### Computed densities of states near the Fermi level for crystals that contain hafnium

The following table gives densities of states near the Fermi level for 9 crystals that contain hafnium. The values were obtained with r2SCAN, as implemented in VASP. Structural relaxation was done separately, with PBE, before these calculations. The column with the mean atomic mass follows from the formula alone.

<table>
<tr><th>crystal</th><th>mean atomic mass (u)</th><th>DOS within 0.2 eV of the Fermi level (states/eV per atom)</th></tr>
<tr><td>HfPdSi2 (Pmma)</td><td>85.27</td><td>0.44</td></tr>
<tr><td>Hf3MoN2 (Amm2)</td><td>109.91</td><td>0.44</td></tr>
<tr><td>ZrHfW4 (F-43m)</td><td>167.51</td><td>0.38</td></tr>
<tr><td>ZrHf2NbN4 (P2/m)</td><td>74.64</td><td>0.35</td></tr>
<tr><td>Hf4Al2CN (P-3m1)</td><td>99.24</td><td>0.34</td></tr>
<tr><td>ZrHfN2 (P-6m2)</td><td>74.43</td><td>0.26</td></tr>
<tr><td>ZrHfN2 (Pmmn)</td><td>74.43</td><td>0.26</td></tr>
<tr><td>HfNbSi4 (F222)</td><td>63.96</td><td>0.21</td></tr>
<tr><td>HfV2O6 (C222)</td><td>41.82</td><td>0.18</td></tr>
</table>

In general, the mean atomic mass is higher where the density of states near the Fermi level is higher. HfPdSi2 does not follow this tendency: its density of states near the Fermi level is higher than that of ZrHfW4 (0.44 states/eV per atom compared with 0.38 states/eV per atom), yet its mean atomic mass is lower (85.27 u compared with 167.51 u).